Crystals that contain lanthanum: calculated minimum optical phonon frequency, volume per atom and maximum zone-centre phonon frequency without LO shift

The values in the table were obtained from MACE-MPA-0+D3(BJ) calculations in MACE and cover the minimum optical phonon frequency, volume per atom and maximum zone-centre phonon frequency without LO shift of 15 crystals that contain lanthanum.

```json
[
  {"crystal": "SrLaNbZnO6 (F-43m)", "min. optical phonon at Γ (cm⁻¹)": -241, "volume per atom (Å³)": 12.932, "max. phonon at Γ, no LO shift (cm⁻¹)": 837.2},
  {"crystal": "NaLaZr2O6 (Cm)", "min. optical phonon at Γ (cm⁻¹)": -42, "volume per atom (Å³)": 14.322, "max. phonon at Γ, no LO shift (cm⁻¹)": 792.5},
  {"crystal": "LaMg2TaO6 (C2/m)", "min. optical phonon at Γ (cm⁻¹)": -122, "volume per atom (Å³)": 13.550, "max. phonon at Γ, no LO shift (cm⁻¹)": 778.9},
  {"crystal": "LaScAl2O6 (R32)", "min. optical phonon at Γ (cm⁻¹)": -222, "volume per atom (Å³)": 10.299, "max. phonon at Γ, no LO shift (cm⁻¹)": 761.3},
  {"crystal": "LaYAl2O6 (R32)", "min. optical phonon at Γ (cm⁻¹)": -69, "volume per atom (Å³)": 10.594, "max. phonon at Γ, no LO shift (cm⁻¹)": 754.7},
  {"crystal": "Li2LaAlO4 (C2/m)", "min. optical phonon at Γ (cm⁻¹)": -223, "volume per atom (Å³)": 12.334, "max. phonon at Γ, no LO shift (cm⁻¹)": 743.5},
  {"crystal": "La2LuAlO6 (C2/m)", "min. optical phonon at Γ (cm⁻¹)": 86, "volume per atom (Å³)": 12.552, "max. phonon at Γ, no LO shift (cm⁻¹)": 692.8},
  {"crystal": "LaY2AlO6 (Cm)", "min. optical phonon at Γ (cm⁻¹)": 64, "volume per atom (Å³)": 13.691, "max. phonon at Γ, no LO shift (cm⁻¹)": 637.9},
  {"crystal": "LaY2ScO6 (Cm)", "min. optical phonon at Γ (cm⁻¹)": -35, "volume per atom (Å³)": 13.944, "max. phonon at Γ, no LO shift (cm⁻¹)": 586.5},
  {"crystal": "LaGaBi2O6 (R3)", "min. optical phonon at Γ (cm⁻¹)": 97, "volume per atom (Å³)": 14.885, "max. phonon at Γ, no LO shift (cm⁻¹)": 572.8},
  {"crystal": "LaLuO3 (P-3m1)", "min. optical phonon at Γ (cm⁻¹)": 59, "volume per atom (Å³)": 14.210, "max. phonon at Γ, no LO shift (cm⁻¹)": 530.6},
  {"crystal": "La5LuO9 (P3m1)", "min. optical phonon at Γ (cm⁻¹)": 43, "volume per atom (Å³)": 15.496, "max. phonon at Γ, no LO shift (cm⁻¹)": 525.7},
  {"crystal": "LaYGeI2 (R3m)", "min. optical phonon at Γ (cm⁻¹)": 53, "volume per atom (Å³)": 33.874, "max. phonon at Γ, no LO shift (cm⁻¹)": 196.8},
  {"crystal": "La2GeBr2 (R-3m)", "min. optical phonon at Γ (cm⁻¹)": 58, "volume per atom (Å³)": 34.016, "max. phonon at Γ, no LO shift (cm⁻¹)": 183.5},
  {"crystal": "LaInTe3 (P3m1)", "min. optical phonon at Γ (cm⁻¹)": 31, "volume per atom (Å³)": 36.910, "max. phonon at Γ, no LO shift (cm⁻¹)": 179.7}
]
```

On the whole, the volume per atom was smaller where the maximum zone-centre phonon frequency without LO shift was higher, although the tendency was not strict. The tendency did not hold for NaLaZr2O6 and La2LuAlO6. Although the maximum zone-centre phonon frequency without LO shift of NaLaZr2O6 was higher (792.5 cm⁻¹, compared with 692.8 cm⁻¹), its volume per atom came out larger (14.322 Å³, compared with 12.552 Å³). We compared the 12 crystals that contain oxygen with the rest: their mean volume per atom was 13.234 Å³, compared with 34.933 Å³ for the others. Of the crystals in the table, LaInTe3 had the largest volume per atom, at 36.910 Å³, and LaScAl2O6 the smallest volume per atom, at 10.299 Å³. Where the table showed a negative phonon frequency, this represented an imaginary mode, and the structure in question was recorded as not stable in this form.